For 8 crystals of space group I4/mmm, elastic constant C11, formation energy and Debye temperature were calculated with PET-OMAD-S, using UPET.

```json
[
  {"crystal": "YSc2GaN4", "C11 (GPa)": 328.2, "formation energy (eV/atom)": -1.45, "elastic Debye temperature (K)": 682},
  {"crystal": "BaIr2P2", "C11 (GPa)": 217.1, "formation energy (eV/atom)": -0.87, "elastic Debye temperature (K)": 291},
  {"crystal": "Ta4NbC5", "C11 (GPa)": 493.3, "formation energy (eV/atom)": -0.68, "elastic Debye temperature (K)": 506},
  {"crystal": "BaCaPd4Bi4", "C11 (GPa)": 74.8, "formation energy (eV/atom)": -0.44, "elastic Debye temperature (K)": 154},
  {"crystal": "Cd5Te4Se", "C11 (GPa)": 83.0, "formation energy (eV/atom)": -0.29, "elastic Debye temperature (K)": 197},
  {"crystal": "VRh8", "C11 (GPa)": 511.7, "formation energy (eV/atom)": -0.18, "elastic Debye temperature (K)": 515},
  {"crystal": "Pd8Mo", "C11 (GPa)": 317.5, "formation energy (eV/atom)": -0.12, "elastic Debye temperature (K)": 335},
  {"crystal": "NbW4", "C11 (GPa)": 399.2, "formation energy (eV/atom)": -0.03, "elastic Debye temperature (K)": 325}
]
```

A higher elastic constant C11 is mostly found in crystals whose Debye temperature is higher. An exception: YSc2GaN4 has a higher Debye temperature than Ta4NbC5 (682 K against 506 K), while its elastic constant C11 is lower (328.2 GPa against 493.3 GPa). Elastic constant C11 ranges from 74.8 GPa for BaCaPd4Bi4 to 511.7 GPa for VRh8.